# Volume per atom, Debye temperature and bulk modulus of crystals that contain gallium

We calculated the volume per atom, Debye temperature and bulk modulus of 7 crystals that contain gallium with PBEsol, using VASP. The results are summarized in the table.

```
crystal        structure  volume per atom (Å³)  elastic Debye temperature (K)  bulk modulus (GPa)
Al2Ga2AsP3          Amm2                 20.89                            435               81.86
Al3GaSbAs3           R3m                 24.37                            337               65.98
ScGaO3               R32                 10.68                            614              200.03
AlGaB2N4              Cm                  8.26                           1001              260.00
GaCuO2          P6_3/mmc                 10.94                            473              167.45
AlGaCo      half-Heusler                 14.55                            390              128.61
YScAlGaN4             Pm                 13.14                            425              148.88
```

Sorted by volume per atom, the crystals fall in exactly the reverse order of that by bulk modulus, without exception. The highest bulk modulus in the table belongs to AlGaB2N4, at 260.00 GPa, and the lowest to Al3GaSbAs3, at 65.98 GPa.